## Calculated maximum zone-centre phonon frequency without LO shift, Young's modulus, density and minimum optical phonon frequency for crystals of space group Imm2

The following table gives calculated values of maximum zone-centre phonon frequency without LO shift, Young's modulus, density and minimum optical phonon frequency for 17 crystals of space group Imm2. All calculations used PET-OMAD-S and were run in UPET.

| crystal | max. phonon at Γ, no LO shift (cm⁻¹) | Young's modulus (GPa) | density (g/cm³) | min. optical phonon at Γ (cm⁻¹) |
|---|---|---|---|---|
| B3P2N | 976.0 | 392.5 | 3.2 | 283 |
| VWN2 | 633.5 | 495.9 | 11.8 | 261 |
| B5P3N2 | 962.6 | 429.0 | 3.2 | 238 |
| TiVW2N2 | 675.3 | 308.7 | 12.0 | 128 |
| TaNbSbAs | 273.3 | 189.7 | 10.3 | 113 |
| NbMo | 255.3 | 169.4 | 9.6 | 97 |
| Si7Ge3 | 485.7 | 118.8 | 3.3 | 83 |
| LiCuB2C2 | 1123.1 | 204.0 | 4.0 | 76 |
| AlGa2SbAs2 | 348.5 | 83.2 | 4.9 | 63 |
| TiSnAs2Te2 | 241.6 | 40.2 | 6.9 | 58 |
| SiGe3Sn2 | 343.1 | 73.7 | 5.1 | 52 |
| GaIn2As2N | 490.3 | 83.7 | 6.0 | 49 |
| Ge9Sn | 276.5 | 87.1 | 5.4 | 49 |
| Si2GeSn3 | 335.9 | 65.7 | 4.9 | 45 |
| MgCd4Se4S | 324.5 | 41.2 | 5.1 | 34 |
| NbAs2PI2 | 330.2 | 35.4 | 5.5 | 28 |
| SiSn8C | 384.8 | 45.2 | 5.7 | 18 |

Crystals with a higher Young's modulus tend to have a higher minimum optical phonon frequency as well. Compare Si2GeSn3 and TiSnAs2Te2: the Young's modulus is 65.7 GPa for Si2GeSn3 and 40.2 GPa for TiSnAs2Te2, so Si2GeSn3 has the higher Young's modulus. Its minimum optical phonon frequency, however, is lower: 45 cm⁻¹ against 58 cm⁻¹. Likewise, LiCuB2C2 has a higher Young's modulus than NbMo, 204.0 GPa against 169.4 GPa, while the minimum optical phonon frequency of LiCuB2C2 is lower than that of NbMo, 76 cm⁻¹ against 97 cm⁻¹. Of the crystals in the table, 5 contain nitrogen. Their mean Young's modulus is 342.0 GPa, against 96.1 GPa for the others. Reading down the Young's modulus column, the highest value is that of VWN2, 495.9 GPa, and the lowest value is that of NbAs2PI2, 35.4 GPa.